Crystals of space group R3m that contain selenium compared by elastic constant C13 and density

Here are 10 crystals of space group R3m that contain selenium, with their elastic constant C13 and density as calculated with r2SCAN using GPAW.

```json
[
  {"crystal": "Li3NbTe3Se", "C13 (GPa)": 7, "density (g/cm³)": 3.40},
  {"crystal": "ZnAlPSe", "C13 (GPa)": 41, "density (g/cm³)": 3.92},
  {"crystal": "ZnAlSbSe", "C13 (GPa)": 31, "density (g/cm³)": 4.65},
  {"crystal": "Cd2SeS", "C13 (GPa)": 40, "density (g/cm³)": 5.17},
  {"crystal": "ZnCdSe2", "C13 (GPa)": 38, "density (g/cm³)": 5.45},
  {"crystal": "Cd2TeSe", "C13 (GPa)": 32, "density (g/cm³)": 5.64},
  {"crystal": "NbAg3Te3Se", "C13 (GPa)": 16, "density (g/cm³)": 5.67},
  {"crystal": "NbCu3Te3Se", "C13 (GPa)": 19, "density (g/cm³)": 6.04},
  {"crystal": "Hg2TeSe", "C13 (GPa)": 31, "density (g/cm³)": 7.74},
  {"crystal": "NbAu3Te3Se", "C13 (GPa)": 20, "density (g/cm³)": 7.86}
]
```

NbAu3Te3Se tops the list for density with 7.86 g/cm³, while Li3NbTe3Se comes last with 3.40 g/cm³. In this table, elastic constant C13 and density show no clear relation to each other. The 6 crystals that contain tellurium have a mean density of 6.06 g/cm³, the others one of 4.80 g/cm³.